**Calculated formation energy and density of states near the Fermi level for crystals that contain molybdenum**

Below, the formation energy and density of states near the Fermi level are listed for 9 crystals that contain molybdenum. These values were obtained from calculations with r2SCAN in VASP. The mean atomic mass is listed for reference. It follows from the formula and is not a result of the calculations.

```
crystal     structure  mean atomic mass (u)  formation energy (eV/atom)  DOS within 0.2 eV of the Fermi level (states/eV per atom)
TiTaNbMo3        Cmm2                 101.6                      -0.078                                                        0.9
Ta2CrMoP4        P3m1                  79.2                      -0.725                                                        0.5
Ag2Mo3           C2/m                 100.7                       0.505                                                        0.6
TiNb3Mo2C3       P3m1                  61.6                      -0.506                                                        0.5
HfTaMo2        P4/mmm                 137.8                      -0.073                                                        1.2
TiMoC            P3m1                  51.9                      -0.556                                                        0.5
TiMo3N2          Imm2                  60.6                      -0.689                                                        0.3
Ta5W4Mo        P4/mmm                 173.6                      -0.118                                                        0.7
Mo2AsP          P-6m2                  74.4                      -0.489                                                        0.4
```

The density of states near the Fermi level is highest for HfTaMo2 (1.2 states/eV per atom) and lowest for TiMo3N2 (0.3 states/eV per atom). The density of states near the Fermi level and the mean atomic mass broadly rise together: the crystals with a higher density of states near the Fermi level mostly have a higher mean atomic mass. This does not hold for TiMoC and Mo2AsP. The density of states near the Fermi level of TiMoC is higher (0.5 states/eV per atom against 0.4 states/eV per atom), but its mean atomic mass is lower, at 51.9 u against 74.4 u. Averaged over the 4 crystals that contain tantalum, the density of states near the Fermi level comes to 0.8 states/eV per atom. The other crystals give a mean of 0.5 states/eV per atom.